Each row of the table is one of 8 crystals of space group P3m1, with its maximum zone-centre phonon frequency without LO shift, volume per atom, formation energy and density as obtained from PET-OMAD-S calculations in UPET.

```
crystal       max. phonon at Γ, no LO shift (cm⁻¹)  volume per atom (Å³)  formation energy (eV/atom)  density (g/cm³)
Pb2SeS                                         160                33.251                     -0.4062            6.560
Cd2TeSe                                        173                31.138                     -0.4535            5.752
Cd5PbSe6                                       195                29.660                     -0.5097            5.800
Zn2Cd4Te3Se3                                   214                29.108                     -0.4552            5.705
Ge2Pb                                          265                28.053                      0.1989            6.955
TiTaSi                                         380                16.250                     -0.1585            8.750
WSiC2                                          779                11.518                      0.3214            8.504
Ta4WMoC6                                       707                10.696                     -0.4108           13.916
```

- Across most of the table, the crystals with a larger volume per atom are the ones with a lower density.
- Zn2Cd4Te3Se3 and Pb2SeS are one counterexample. The volume per atom of Pb2SeS (33.251 Å³) is larger than that of Zn2Cd4Te3Se3 (29.108 Å³), but the density of Pb2SeS (6.560 g/cm³) is higher than that of Zn2Cd4Te3Se3 (5.705 g/cm³).
- Although Pb2SeS has the larger volume per atom, it is the denser of the two, because its atoms are heavier on average: 131 u against 100 u for Zn2Cd4Te3Se3. Density is the mean atomic mass divided by the volume per atom, so this difference in mass accounts for the result.
- The highest density in the table belongs to Ta4WMoC6 (13.916 g/cm³), and the lowest to Zn2Cd4Te3Se3 (5.705 g/cm³).